**Table of effective hole mass and minimum direct gap for crystals of four elements**

This table contains 11 crystals of four elements with their effective hole mass and minimum direct gap, calculated with LDA (VWN) in FLEUR MaX-R8.1. Crystal structures were relaxed with r2SCAN before these calculations.

```
crystal     structure  hole mass (mₑ)  minimum direct gap (eV)
Na2LaYO4         C2/m             1.5                      4.0
K4AgAuBi2        C2/m             1.1                      1.0
CaHfAl2O6      P4/mmm             0.8                      2.8
Y2ScInN4           Cm             0.6                      1.2
YScGaN3          Imm2             0.5                      1.5
Rb2AgBiCl6      Fm-3m             0.4                      2.6
Rb2AgSbCl6      Fm-3m             0.4                      2.2
TaPbNO2        P4/mmm             0.3                      0.6
CaTaNO2        P4/mmm             0.3                      0.3
Al2InAs2P       I-4m2             0.2                      1.1
Pb4Te2SeS        Pmm2             0.1                      0.3
```

In most cases, the larger the effective hole mass, the larger the minimum direct gap. The tendency does not hold for K4AgAuBi2 compared with Rb2AgBiCl6. Although K4AgAuBi2 has the larger effective hole mass (1.1 mₑ, against 0.4 mₑ for Rb2AgBiCl6), its minimum direct gap of 1.0 eV is smaller than the 2.6 eV of Rb2AgBiCl6. The 4 crystals that contain nitrogen have a mean minimum direct gap of 0.9 eV. For the others, the mean is 2.0 eV.